Calculations with revPBE+D4 in VASP 6.6.1 supplied the densities shown here for 11 crystals that contain boron. The mean atomic mass needs no calculation beyond the formula itself.

| crystal | structure | density (g/cm³) | mean atomic mass (u) |
|---|---|---|---|
| HfB | rock salt | 11.2 | 95 |
| ZrB | rock salt | 5.9 | 51 |
| BAs | P4/mmm | 5.7 | 43 |
| ZrB2 | P6/mmm | 6.3 | 38 |
| TiB2 | P6/mmm | 4.7 | 23 |
| BP | zinc blende | 3.1 | 21 |
| BP | wurtzite | 3.1 | 21 |
| BN | P6_3/mmc | 2.5 | 12 |
| BN | zinc blende | 3.5 | 12 |
| BN | R3m | 2.5 | 12 |
| BN | wurtzite | 3.5 | 12 |

In general, a higher density goes with a higher mean atomic mass in this table. For BN (zinc blende) (density 3.5 g/cm³, mean atomic mass 12 u) and BP (zinc blende) (density 3.1 g/cm³, mean atomic mass 21 u), the tendency fails: the higher density belongs to BN (zinc blende), yet its mean atomic mass is lower. BP (zinc blende) is the less dense of the two even though its atoms are heavier. They take up more room: 11.1 Å³ per atom against 5.8 Å³ for BN (zinc blende). Density is mean atomic mass over volume per atom, so the larger volume outweighs the extra mass. The 4 crystals that contain nitrogen have a mean density of 3.0 g/cm³, the others one of 5.7 g/cm³.